Calculations with PET-OMat-S+D3(BJ) in UPET gave the distance to the site's neighbours, change in volume per atom and substitution energy shown here for 12 point defects in crystals that contain copper.

```json
[
  {"crystal": "CuAg3Cl4", "crystal structure": "P-43m", "defect": "Zn-doped, cell of 32 atoms", "mean distance to neighbours (Å)": 2.297, "change in volume (%)": 0.87, "substitution energy (eV)": -0.481},
  {"crystal": "CuInS2", "crystal structure": "I-42d", "defect": "Pb-doped, cell of 32 atoms", "mean distance to neighbours (Å)": 2.780, "change in volume (%)": 4.77, "substitution energy (eV)": 1.240},
  {"crystal": "GaCuSe2", "crystal structure": "I-42d", "defect": "Te-doped, cell of 32 atoms", "mean distance to neighbours (Å)": 2.789, "change in volume (%)": 1.33, "substitution energy (eV)": 2.650},
  {"crystal": "CuSbS2", "crystal structure": "Pnma", "defect": "Ti-doped, cell of 32 atoms", "mean distance to neighbours (Å)": 2.361, "change in volume (%)": 0.55, "substitution energy (eV)": -0.863},
  {"crystal": "Cu3AgI4", "crystal structure": "P-43m", "defect": "Cd-doped, cell of 32 atoms", "mean distance to neighbours (Å)": 2.829, "change in volume (%)": 1.25, "substitution energy (eV)": 0.531},
  {"crystal": "BaCuSi2P3", "crystal structure": "P2_1/m", "defect": "Sr-doped, cell of 42 atoms", "mean distance to neighbours (Å)": 3.257, "change in volume (%)": -1.10, "substitution energy (eV)": 0.236},
  {"crystal": "GaInCu2S4", "crystal structure": "I-4", "defect": "Mn-doped, cell of 32 atoms", "mean distance to neighbours (Å)": 2.368, "change in volume (%)": 1.20, "substitution energy (eV)": 0.045},
  {"crystal": "NiCu2", "crystal structure": "fluorite", "defect": "Co-doped, cell of 24 atoms", "mean distance to neighbours (Å)": 2.332, "change in volume (%)": 0.24, "substitution energy (eV)": 0.730},
  {"crystal": "Cu2ZnSnSe4", "crystal structure": "I-42m", "defect": "Te-doped, cell of 40 atoms", "mean distance to neighbours (Å)": 2.610, "change in volume (%)": 1.08, "substitution energy (eV)": 0.476},
  {"crystal": "Ga3CuAs2Te2", "crystal structure": "P-4m2", "defect": "S-doped, cell of 32 atoms", "mean distance to neighbours (Å)": 2.502, "change in volume (%)": 0.04, "substitution energy (eV)": -0.095},
  {"crystal": "CdCu2GeS4", "crystal structure": "Pmn2_1", "defect": "Bi-doped, cell of 32 atoms", "mean distance to neighbours (Å)": 2.638, "change in volume (%)": 3.34, "substitution energy (eV)": 1.426},
  {"crystal": "Cu2ZnSnS4", "crystal structure": "I-4", "defect": "Nb-doped, cell of 32 atoms", "mean distance to neighbours (Å)": 2.341, "change in volume (%)": -0.81, "substitution energy (eV)": -0.492}
]
```

Crystals with a larger change in volume per atom tend to have a higher substitution energy. An exception is Ti-doped CuSbS2: its change in volume per atom is larger than that of Sr-doped BaCuSi2P3 (0.55 % against -1.10 %), but its substitution energy is lower (-0.863 eV against 0.236 eV). The change in volume per atom is largest for Pb-doped CuInS2 (4.77 %) and smallest for Sr-doped BaCuSi2P3 (-1.10 %). Defect energies are for neutral defects, with atoms exchanged with the pure elements.